# Table: maximum shift of a host atom, density of states near the Fermi level and defect formation energy for copper interstitials

The table below gives the maximum shift of a host atom, density of states near the Fermi level and defect formation energy of 11 copper interstitials, all calculated with r2SCAN in VASP.

\begin{tabular}{lrrrrr}
\hline
crystal & crystal structure & defect & max. shift of a host atom (Å) & DOS within 0.4 eV of the Fermi level (states/eV per atom) & defect formation energy (eV) \\
\hline
HfCu2P2 & P-3m1 & Cu interstitial, cell of 31 atoms & 0.1 & 0.16 & 1.416 \\
GaInAsN & P3m1 & Cu interstitial, cell of 37 atoms & 0.1 & 0.06 & 1.749 \\
Cu & fcc & Cu interstitial, cell of 28 atoms & 0.3 & 0.29 & 4.911 \\
ScAs & rock salt & Cu interstitial, cell of 33 atoms & 0.2 & 0.15 & 0.891 \\
Si5GeC4 & Cm & Cu interstitial, cell of 31 atoms & 0.5 & 0.07 & 3.767 \\
MgCuSb & half-Heusler & Cu interstitial, cell of 25 atoms & 0.1 & 0.15 & 1.720 \\
Ge2PbC3 & P3m1 & Cu interstitial, cell of 25 atoms & 0.4 & 0.20 & 3.675 \\
LuZnCuAs2 & P3m1 & Cu interstitial, cell of 31 atoms & 0.1 & 0.16 & 1.703 \\
Ga2SbAs & P3m1 & Cu interstitial, cell of 37 atoms & 0.1 & 0.16 & 1.677 \\
LaCu5 & P6/mmm & Cu interstitial, cell of 37 atoms & 0.9 & 0.53 & 1.709 \\
Si4GeC3 & Amm2 & Cu interstitial, cell of 33 atoms & 0.9 & 0.13 & 2.846 \\
\hline
\end{tabular}

The density of states near the Fermi level ranges from 0.06 states/eV per atom for the Cu interstitial in GaInAsN to 0.53 states/eV per atom for the Cu interstitial in LaCu5. For this set, the density of states near the Fermi level and the maximum shift of a host atom appear unrelated. The 5 crystals that contain copper have a mean density of states near the Fermi level of 0.26 states/eV per atom. For the others the mean is 0.13 states/eV per atom.

Defect energies are for neutral defects, with atoms exchanged with the pure elements.